Table of effective hole mass, band gap and formation energy: crystals of space group R3

Calculated with PBE in VASP, the effective hole mass, band gap and formation energy of 9 crystals of space group R3 are collected in the table below. These calculations say nothing about whether each crystal can be made, and some of them exist only on paper.

```
crystal      hole mass (mₑ)  band gap (eV)  formation energy (eV/atom)
Ga6AsP5                0.21          1.150                       -0.40
InB2P3                 0.34          0.487                        0.06
Ga5InN6                0.36          1.204                       -0.35
Sc3AlGa4S12            0.62          1.271                       -1.04
Al4GaInN6              0.89          2.471                       -0.96
NaLi3Nb4O12            2.39          3.938                       -2.58
Li4Ta3NbO12            2.77          3.557                       -2.70
Ti2CdGeO6              3.04          1.345                       -2.24
Ga3In3WO12             4.40          1.885                       -1.73
```

Crystals with a larger band gap mostly have a lower formation energy. The tendency fails for Al4GaInN6 and Ti2CdGeO6. Although Al4GaInN6 has the larger band gap, 2.471 eV against 1.345 eV, its formation energy of -0.96 eV/atom is higher than the -2.24 eV/atom of Ti2CdGeO6. The highest formation energy in the table belongs to InB2P3, at 0.06 eV/atom, and the lowest to Li4Ta3NbO12, at -2.70 eV/atom. For the rest of the table the mean formation energy is -0.54 eV/atom, compared with -2.31 eV/atom for the 4 crystals that contain oxygen.